**Density and volume per atom computed for a set of crystals that contain tin**

We ran GFN1-xTB calculations in tblite 0.8.0 on 10 crystals that contain tin and collected their density and volume per atom in the table below. The mean atomic mass column is taken from the formula, not from any of the runs.

```
crystal          density (g/cm³)  mean atomic mass (u)  volume per atom (Å³)
Si5SnN8 (Pm)                3.81                  26.5                11.566
Si4SnC5 (I-4)               4.17                  29.1                11.587
Si2SnN4 (Imma)              5.67                  33.0                 9.655
Si7Sn2C (Cm)                3.59                  44.6                20.640
Si3Ge3SnC (Cm)              4.42                  54.1                20.309
Si3Ge4Sn (Cc)               4.25                  61.7                24.099
Si6SnPb (P-42m)             4.07                  61.8                25.190
Si2Ge2Sn (Cm)               4.32                  64.0                24.638
SiSn (Ama2)                 4.57                  73.4                26.668
Si3Sn7 (R3m)                5.06                  91.5                30.060
```

Where the mean atomic mass is higher, the volume per atom is usually larger too. Take Si2SnN4 (mean atomic mass 33.0 u, volume per atom 9.655 Å³) and Si5SnN8 (mean atomic mass 26.5 u, volume per atom 11.566 Å³). The first has the higher mean atomic mass, but its volume per atom is smaller, which goes against the trend. Of all the entries, Si3Sn7 has the largest volume per atom, at 30.060 Å³, and Si2SnN4 has the smallest, at 9.655 Å³.